This table holds calculated values of the surface energy and mean nearest-neighbour distance for 11 films that contain antimony. The calculations were done in UPET 0.3.1 at the PET-OMAD-S level.

```
crystal           crystal structure    film  surface energy (J/m²)  mean nearest-neighbour distance (Å)
PdPtSnSb(11-20)                P3m1   8.2 Å                   1.02                                 2.65
Al3SbPN(010)                     Cm   5.4 Å                   0.78                                 2.08
Ca2GaSb(010)                   Amm2   6.9 Å                   0.75                                 2.91
SrLiSb(010)                    Pnma   4.7 Å                   0.65                                 2.89
YSb(001)                  rock salt  12.4 Å                   0.62                                 3.02
Al2GaSb3(100)                  Imm2   6.5 Å                   0.59                                 2.65
AlGaSbAs(11-20)                 R3m   8.5 Å                   0.54                                 2.50
LaSbTe(100)                  P4/nmm   4.4 Å                   0.51                                 3.02
Al2Ga3Sb4As(010)                 Cm   4.3 Å                   0.50                                 2.54
Ca2SbCl(11-20)                 P3m1   9.2 Å                   0.47                                 2.80
Li2RuSb2(010)                  Cmcm   7.0 Å                   0.19                                 2.72
```

The highest surface energy in the table belongs to PdPtSnSb(11-20) (1.02 J/m²). The lowest surface energy belongs to Li2RuSb2(010) (0.19 J/m²). If we compare the mean nearest-neighbour distance with the surface energy, no consistent pattern appears for these crystals.